For 9 crystals that contain oxygen, the table gives the band gap, static permittivity and birefringence, all calculated in the unnamed code at the r2SCAN level.

| crystal | structure | band gap (eV) | static relative permittivity | birefringence, extraordinary less ordinary index |
|---|---|---|---|---|
| Li2O | antifluorite | 5.77 | 7.0 | 0.000 |
| CaZnC2O6 | R-3 | 4.80 | 9.3 | −0.200 |
| Be4SO3 | P-43m | 3.35 | 9.3 | 0.000 |
| Mg2TiO4 | spinel | 5.00 | 9.6 | 0.000 |
| NaTaO3 | R-3 | 5.24 | 11.9 | −0.317 |
| HfGeO4 | I4_1/amd | 5.06 | 13.6 | 0.104 |
| LuNbSiGeO8 | I-4m2 | 3.34 | 15.5 | 0.084 |
| CaTiO3 | R-3 | 4.15 | 18.1 | −0.225 |
| ThHf2O6 | P-31m | 5.12 | 22.6 | −0.105 |

Among these, ThHf2O6 has the highest static permittivity (22.6) and Li2O has the lowest static permittivity (7.0). Sorting by static permittivity doesn't bring the band gap into any clear order here.